Minimum direct gaps of crystals of three elements

For 17 crystals of three elements, I calculated minimum direct gaps with PBEsol in Quantum ESPRESSO 7.5, and the table collects them. Structures came from an earlier relaxation with PBE. Mean atomic masses are taken from the formulas rather than calculated.

```
crystal            mean atomic mass (u)  minimum direct gap (eV)
Pb5Te4S (I4/mmm)                    158                      0.4
Zr3HfSe8 (P-42m)                     90                      0.4
TaVSe5 (Pm)                          90                      0.5
Mg3CdSe4 (P-43m)                     63                      1.8
YCuO2 (P6_3/mmc)                     46                      2.6
Sc3In2N5 (I4/mmm)                    43                      0.3
Ge5SnN8 (F-43m)                      42                      1.4
Sc2InN3 (Immm)                       41                      1.6
MgZn2O3 (Cmc2_1)                     34                      1.3
CdAl2O4 (spinel)                     33                      2.6
NbAlO4 (P-4m2)                       31                      2.2
NbAlO4 (I4_1/a)                      31                      3.0
SiGeO4 (Pmma)                        27                      3.8
Sc2AlN3 (Immm)                       26                      1.6
Si2GeN4 (P2_1/m)                     26                      3.6
Si5GeN8 (Cc)                         23                      4.1
ScAl5N6 (R3)                         22                      3.8
```

Of all entries, Si5GeN8 shows the largest minimum direct gap, 4.1 eV, and Sc3In2N5 the smallest, 0.3 eV. Crystals with a larger minimum direct gap mostly have a lower mean atomic mass, though not in every case. Mg3CdSe4 goes against this: its minimum direct gap is larger than that of MgZn2O3 (1.8 eV against 1.3 eV), yet its mean atomic mass is higher, 63 u against 34 u. Averaged over the 3 crystals that contain silicon, the minimum direct gap is 3.8 eV, compared with 1.7 eV for the rest.